## Results for crystals that contain gallium: effective electron mass and band gap

Calculated values of effective electron mass and band gap are given for 14 crystals that contain gallium. All calculations were carried out in GPAW 26.7.0 at the PBE level. These calculations were performed on structures that had already been relaxed at the PBEsol level.

```
crystal	structure	electron mass (mₑ)	band gap (eV)
Sc2AlGaO6	R3	0.76	4.84
Lu2AlGaO6	R3	0.40	4.47
LuAl2GaO6	R3	0.37	3.97
Al6Ga4In2As3P9	P1	0.34	1.39
AlGaAsP	Pm	0.31	1.24
ScGa2InO6	R3	0.29	2.86
Al3Ga2Sb2As3	Cm	0.25	0.91
AlGa2InO6	R3	0.25	2.72
AlGaInN3	Cmc2_1	0.18	1.46
Al3GaInAs2P3	Pm	0.15	1.02
Al2GaIn3N6	Cm	0.14	1.01
ZnGa2Se4	I-4	0.14	1.58
YAlGa2P4	Pm	0.12	0.95
Ga4InAsP4	I-4	0.09	1.37
```

- For most crystals in the table, a larger effective electron mass is accompanied by a larger band gap.
- An exception to this tendency is Al3Ga2Sb2As3: its effective electron mass is larger than that of Ga4InAsP4 (0.25 mₑ against 0.09 mₑ), yet its band gap is smaller (0.91 eV against 1.37 eV).
- An additional exception is observed when AlGaAsP is compared with ZnGa2Se4. The effective electron mass of AlGaAsP is larger (0.31 mₑ against 0.14 mₑ), whereas its band gap (1.24 eV) is smaller than that of ZnGa2Se4 (1.58 eV).
- The effective electron mass ranges from 0.09 mₑ for Ga4InAsP4 to 0.76 mₑ for Sc2AlGaO6.
- A mean effective electron mass of 0.41 mₑ is obtained for the 5 crystals that contain oxygen, compared with 0.19 mₑ for the others.